## Maximum atomic spin moment, change in volume per atom, distance to the site's neighbours and gap between filled and empty levels across point defects in crystals that contain oxygen

Calculations with PBEsol in VASP supplied the maximum atomic spin moment, change in volume per atom, distance to the site's neighbours and gap between filled and empty levels shown for the 8 point defects in crystals that contain oxygen in this table.

| crystal | crystal structure | defect | max. spin moment of an atom (μB) | change in volume (%) | mean distance to neighbours (Å) | gap between filled and empty levels (eV) |
|---|---|---|---|---|---|---|
| MgZnSn4O10 | Amm2 | 10% N | 0.34 | 0.483 | 2.128 | 0.00 |
| Li3NbO4 | I-43m | N-doped, cell of 32 atoms | 0.44 | 0.695 | 2.277 | 0.31 |
| SiO2 | P4_32_12 | 25% B | 0.19 | -12.518 | 1.457 | 0.00 |
| LaYNb2O8 | C2 | Hf-doped, cell of 24 atoms | 0.15 | 0.446 | 2.003 | 0.00 |
| YAlO3 | R-3c | 25% Cd | 0.11 | 11.955 | 2.199 | 0.00 |
| MgZnO2 | Pmn2_1 | Mn-doped, cell of 32 atoms | 4.30 | 0.568 | 2.026 | 0.33 |
| MgZnCdO3 | P3m1 | Cu-doped, cell of 24 atoms | 0.57 | 0.001 | 2.159 | 0.20 |
| ZrO2 | I4_1/amd | N-doped, cell of 30 atoms | 0.49 | 0.567 | 2.153 | 0.63 |

On the whole, the maximum atomic spin moment follows the gap between filled and empty levels. Where the gap between filled and empty levels is larger, the maximum atomic spin moment is usually larger too. Among the crystals that break the pattern are N-doped Li3NbO4 and Cu-doped MgZnCdO3, where a larger gap between filled and empty levels for N-doped Li3NbO4 (0.31 eV against 0.20 eV) goes with a smaller maximum atomic spin moment (0.44 μB against 0.57 μB).